Computed density and Debye temperature of selected crystals that contain silicon

The table lists the density and Debye temperature of 9 crystals that contain silicon, calculated with PBE in the unnamed plane-wave code.

| crystal | structure | density (g/cm³) | elastic Debye temperature (K) |
|---|---|---|---|
| SiC | zinc blende | 3.17 | 1146 |
| TiSi3O8 | P2/m | 4.15 | 1024 |
| Si3N4 | P6_3/m | 3.13 | 933 |
| Si2Ge3SnN8 | R-3m | 5.89 | 810 |
| Hf2SiSnO8 | Imm2 | 7.56 | 519 |
| Si7Ge5 | P3m1 | 3.57 | 460 |
| Si5Sn | P3m1 | 3.15 | 455 |
| SiGeSnO6 | P1 | 3.82 | 308 |
| Ba2SiN2Cl2 | C2/m | 3.56 | 210 |

The data give no consistent trend linking Debye temperature to density. The density averages 5.10 g/cm³ over the 4 entries that contain tin and 3.52 g/cm³ over all other entries. Si3N4 and Si5Sn have nearly equal density (3.13 g/cm³ and 3.15 g/cm³) but clearly different Debye temperature (933 K and 455 K). Among the listed crystals, density is highest for Hf2SiSnO8 (7.56 g/cm³) and lowest for Si3N4 (3.13 g/cm³).